Results for films that contain phosphorus: surface energy, mean nearest-neighbour distance, minimum direct gap and electron affinity

Calculated values of surface energy, mean nearest-neighbour distance, minimum direct gap and electron affinity for 9 films that contain phosphorus are given below. All runs used PBEsol in VASP.

```
crystal	crystal structure	film	surface energy (J/m²)	mean nearest-neighbour distance (Å)	minimum direct gap (eV)	electron affinity (eV)
AlIn3P4(11-20)	P3m1	4.1 Å	0.6	2.4149	2.04	3.702
Cd2PI(11-20)	R3m	6.5 Å	0.3	2.5454	1.61	3.833
In2SbP(11-20)	R3m	8.7 Å	0.4	2.6050	0.91	3.948
In4CdP4Se(11-20)	R3m	8.4 Å	0.6	2.5182	1.21	4.088
AlTlAsP(11-20)	P3m1	10.3 Å	0.4	2.4514	0.75	4.358
AlP(110)	zinc blende	17.4 Å	1.0	2.3517	1.47	4.673
Al3AsP2(11-20)	P3m1	9.8 Å	0.9	2.3598	0.99	4.752
B4PN3(010)	Cm	3.9 Å	2.0	1.5011	0.65	4.973
Al3Ga2AsP4(11-20)	R3m	5.8 Å	1.0	2.3498	0.36	5.155
```

AlIn3P4(11-20) came out with the largest minimum direct gap (2.04 eV), while Al3Ga2AsP4(11-20) had the smallest minimum direct gap (0.36 eV). In most cases, a crystal with a larger electron affinity showed a smaller minimum direct gap. One case ran the other way: AlP(110), with the larger electron affinity (4.673 eV against 3.948 eV for In2SbP(11-20)), had a minimum direct gap of 1.47 eV, larger than the 0.91 eV of In2SbP(11-20). For Al3AsP2(11-20) and AlTlAsP(11-20) the tendency did not hold either. The electron affinity was 4.752 eV for Al3AsP2(11-20) and 4.358 eV for AlTlAsP(11-20), so the electron affinity of Al3AsP2(11-20) was larger. The minimum direct gap was 0.99 eV for Al3AsP2(11-20) and 0.75 eV for AlTlAsP(11-20), so the minimum direct gap of Al3AsP2(11-20) was larger.